### Degree of spin polarisation near the Fermi level, density of states near the Fermi level and net spin moment per atom of crystals of space group Cmmm

Listed are 10 crystals of space group Cmmm and their degree of spin polarisation near the Fermi level, density of states near the Fermi level and net spin moment per atom. The calculations used PBEsol and were carried out in Quantum ESPRESSO. Relaxation of the structures was done earlier, using PBE. Unlike the other columns, the mean atomic mass needs no calculation. The formula fixes it.

| crystal | degree of spin polarisation (%) | DOS within 0.2 eV of the Fermi level (states/eV per atom) | mean atomic mass (u) | net moment per atom (μB) |
|---|---|---|---|---|
| TaCrSe4 | 55 | 0.429 | 91 | 0.466 |
| TaNiO4 | 11 | 0.395 | 51 | 0.195 |
| V2S5 | 18 | 0.534 | 37 | 0.114 |
| Co2PdPt | 71 | 1.227 | 105 | 1.163 |
| Fe5Ni3 | 56 | 0.796 | 57 | 1.907 |
| VWO4 | 54 | 0.485 | 50 | 0.350 |
| HfV3N4 | 30 | 0.702 | 48 | 0.144 |
| VGeO4 | 90 | 0.511 | 31 | 0.161 |
| TiVO4 | 99 | 0.483 | 27 | 0.166 |
| Ni3Pd | 81 | 1.712 | 71 | 0.605 |

The net spin moment per atom mostly follows the mean atomic mass. A higher mean atomic mass usually comes with a larger net spin moment per atom. TaCrSe4 and Fe5Ni3 go against this. Although TaCrSe4 has the higher mean atomic mass of the two (91 u and 57 u), its net spin moment per atom of 0.466 μB is smaller than the 1.907 μB of Fe5Ni3.

Fe5Ni3 has the largest net spin moment per atom in the table, 1.907 μB. The smallest net spin moment per atom belongs to V2S5, at 0.114 μB. Taken as a group, the 5 crystals that contain vanadium have a mean net spin moment per atom of 0.187 μB. The remaining crystals have a mean of 0.867 μB.